### Effective hole mass, volume per atom and density of crystals of space group R3m

For 16 crystals of space group R3m the table gives effective hole mass, volume per atom and density. The numbers were calculated with LDA, run in Quantum ESPRESSO 7.5.

| crystal | hole mass (mₑ) | volume per atom (Å³) | density (g/cm³) |
|---|---|---|---|
| RbKIBr | 1.085 | 38.0 | 3.62 |
| CdPbSe2 | 0.519 | 31.7 | 6.25 |
| Al3InSb4 | 0.142 | 29.6 | 4.79 |
| CsRbIn2Br3F3 | 1.234 | 25.4 | 4.86 |
| Rb2In2Br3F3 | 1.439 | 24.8 | 4.67 |
| Al3In2As5 | 0.133 | 24.3 | 4.68 |
| Al3InAs4 | 0.191 | 23.5 | 4.37 |
| Al4SbAs2P | 0.264 | 23.2 | 3.68 |
| Al5As3P2 | 0.281 | 21.4 | 3.27 |
| Al3InP4 | 0.329 | 21.1 | 3.14 |
| Al4AsP3 | 0.333 | 20.6 | 2.78 |
| Si7Ge | 0.203 | 19.9 | 2.80 |
| BeHgS2 | 0.313 | 18.7 | 6.08 |
| B2SbAs | 0.227 | 15.4 | 5.87 |
| ZrSiC2 | 0.741 | 12.9 | 4.62 |
| HfSi4GeN8 | 0.698 | 9.2 | 6.10 |

There is no clear pattern between effective hole mass and density across these crystals. Looking at effective hole mass, the range runs from 0.133 mₑ for Al3In2As5 up to 1.439 mₑ for Rb2In2Br3F3.